### Calculated elastic constant C11, mean nearest-neighbour distance and longitudinal speed of sound of crystals of space group R3

This section reports elastic constant C11, mean nearest-neighbour distance and longitudinal speed of sound of 15 crystals of space group R3, computed with SevenNet-0 in SevenNet.

```
crystal     C11 (GPa)  mean nearest-neighbour distance (Å)  longitudinal speed of sound (km/s)
Si3Ge3N8        398.4                               1.7743                               8.966
Mg2SiSnO6       319.6                               1.9007                               7.509
Li7TiO6         129.4                               1.9375                               7.174
HfZn2SiO6       394.1                               1.8807                               7.053
Al2GeSnO6       280.9                               1.9554                               6.720
Sc2FeRuO6       219.8                               2.0404                               6.510
Y2ScBiO6        226.1                               2.1954                               5.767
ScAlSnPbO6      247.2                               2.0457                               5.656
GaCuSn2O6       262.6                               2.0208                               5.637
Co3IrSi3Ge      258.5                               2.3449                               5.387
LiZr2BiO6       160.7                               2.1156                               4.913
Hf2FeNiO6       206.9                               2.0513                               4.530
CsNaPb2F6        43.3                               2.4962                               2.797
CsTlPb2F6        45.3                               2.5104                               2.539
CsInPb2F6        34.0                               2.4959                               2.084
```

In general, the longitudinal speed of sound is lower where the mean nearest-neighbour distance is larger. The relation is a tendency, not a rule. The tendency does not hold for Y2ScBiO6 compared with GaCuSn2O6. With a larger mean nearest-neighbour distance (2.1954 Å, against 2.0208 Å for GaCuSn2O6), Y2ScBiO6 has a higher longitudinal speed of sound, 5.767 km/s against 5.637 km/s. Of the crystals listed, Si3Ge3N8 has the highest longitudinal speed of sound, at 8.966 km/s, and CsInPb2F6 the lowest, at 2.084 km/s. A mean longitudinal speed of sound of 2.473 km/s is found for the 3 crystals that contain fluorine, and one of 6.319 km/s for the rest.